# Films with (11-20) faces, computed surface energy and mean nearest-neighbour distance

The table lists surface energy and mean nearest-neighbour distance for 8 films with (11-20) faces. All values were calculated with PET-OMAD-S in UPET.

| crystal | crystal structure | film | surface energy (J/m²) | mean nearest-neighbour distance (Å) |
|---|---|---|---|---|
| MoSi2(11-20) | P6_222 | 8.4 Å | 2.28 | 2.5038 |
| Si3Ge4C(11-20) | P3m1 | 7.6 Å | 0.91 | 2.2102 |
| Ga2CS(11-20) | R3m | 5.3 Å | 1.15 | 2.0173 |
| AlGa3AsP3(11-20) | R3m | 3.9 Å | 0.70 | 2.3075 |
| GaBSbAs(11-20) | R3m | 5.7 Å | 0.77 | 2.1840 |
| SnGeSiC(11-20) | P3m1 | 3.8 Å | 0.92 | 1.9962 |
| PdBi(11-20) | NiAs type | 13.0 Å | 0.79 | 2.7652 |
| AlB2AsP2(11-20) | P3m1 | 5.2 Å | 1.12 | 2.0112 |

In this table, the mean nearest-neighbour distance does not follow the surface energy in any clear way. The mean surface energy is 1.37 J/m² for the 3 crystals that contain silicon. It is 0.91 J/m² for the rest. MoSi2(11-20) has the highest surface energy in the table, 2.28 J/m². The lowest surface energy belongs to AlGa3AsP3(11-20), with 0.70 J/m².